# Results for crystals of space group R3: band gap, volume per atom and density

The table lists band gap, volume per atom and density for 11 crystals of space group R3, calculated with PBEsol in VASP 6.6.1.

| crystal | band gap (eV) | volume per atom (Å³) | density (g/cm³) |
|---|---|---|---|
| Sc3SbO6 | 2.6 | 12.295 | 4.8 |
| Sc3GaIn2N6 | 1.6 | 14.015 | 5.1 |
| In8Sb7As | 0.0 | 30.482 | 6.3 |
| InCuSn2O6 | 0.0 | 12.417 | 6.8 |
| ZrTiZn2O6 | 2.7 | 11.362 | 5.3 |
| InNi2AsO6 | 0.2 | 10.247 | 6.5 |
| AlInGeSnO6 | 1.4 | 11.609 | 6.1 |
| TiNi4Si3 | 0.0 | 11.695 | 6.5 |
| InCuSi2O6 | 0.3 | 9.806 | 5.6 |
| MgHgGeSnO6 | 1.3 | 11.416 | 7.5 |
| Ga3FeO6 | 0.6 | 9.845 | 6.1 |

On the whole, density decreases as band gap increases. Entries with a larger band gap mostly show a lower density. Compare MgHgGeSnO6 (band gap 1.3 eV, density 7.5 g/cm³) with In8Sb7As (band gap 0.0 eV, density 6.3 g/cm³). Here the crystal with the larger band gap has the higher density. For the subset of 3 crystals that contain tin, the average density is 6.8 g/cm³. The complementary subset averages 5.8 g/cm³. Of all entries, MgHgGeSnO6 has the highest density, 7.5 g/cm³, and Sc3SbO6 the lowest, 4.8 g/cm³.

Synthesizability is outside the scope of these calculations, and some of the crystals exist only on paper.